## Calculated work function and density of states near the Fermi level for films with (001) faces

Listed below are 7 films with (001) faces with their work function and density of states near the Fermi level. All values were calculated with LDA in Quantum ESPRESSO. Before these calculations, the structures were relaxed with PBEsol.

| crystal | crystal structure | film | work function (eV) | DOS within 0.2 eV of the Fermi level (states/eV per atom) |
|---|---|---|---|---|
| NbC(001) | – | 9 Å, Nb at the surface | 3.897 | 0.407 |
| FeB(001) | Cmcm | 8.9 Å | 5.370 | 0.825 |
| PtGe(001) | Pnma | 12.2 Å | 4.848 | 0.363 |
| BeAu(001) | P2_13 | 7.0 Å | 5.151 | 0.311 |
| NiSi(001) | – | 11 Å, Ni at the surface | 4.652 | 0.378 |
| AlAu2(001) | I4/mmm | 8.7 Å | 5.092 | 0.336 |
| ZrHfC2(001) | – | 9 Å, Hf at the surface | 4.412 | 0.160 |

In this table, the density of states near the Fermi level does not follow the work function in any clear way. The work function ranges from 3.897 eV for NbC(001) to 5.370 eV for FeB(001).